## Calculated values of change in volume per atom and distance to the site's neighbours for point defects in crystals that contain silicon

The table below lists the change in volume per atom and distance to the site's neighbours of 12 point defects in crystals that contain silicon. I calculated all values with MACE-MPA-0 in MACE.

| crystal | crystal structure | defect | change in volume (%) | mean distance to neighbours (Å) |
|---|---|---|---|---|
| CoNi3Si8 | Pm-3m | Ga-doped, cell of 24 atoms | 0.670 | 2.4041 |
| Si3Sn | Fmm2 | 25% Ga | -2.584 | 2.4785 |
| SrAuSi3 | I4mm | Ag-doped, cell of 25 atoms | 0.128 | 2.5733 |
| TiSiC2 | R3m | 12.5% P | 5.996 | 2.2407 |
| PtSi | Pnma | 6.25% Sb | 2.243 | 2.7616 |
| MoSi7C8 | R3m | 14.3% Ga | 1.851 | 1.9991 |
| Si | P6_3/mmc | Co-doped, cell of 36 atoms | -0.808 | 2.2406 |
| Ni3PdSi4 | Pm | 16.7% Zn | 2.954 | 2.6113 |
| Mo3Si5C8 | P3m1 | 12.5% N | -1.899 | 1.9316 |
| Ni3PtSi4 | P4mm | 8.33% Co | -0.088 | 2.5078 |
| ZrCuSiAs | P4/nmm | 25% Ga | 0.735 | 2.7311 |
| Si2GeN4 | P2_1/m | 12.5% C | 2.320 | 1.8412 |

I find the largest change in volume per atom for TiSiC2 with 12.5% P, 5.996 %, and the smallest for Si3Sn with 25% Ga, -2.584 %. If I sort the crystals by distance to the site's neighbours, the changes in volume per atom show no clear pattern along the list.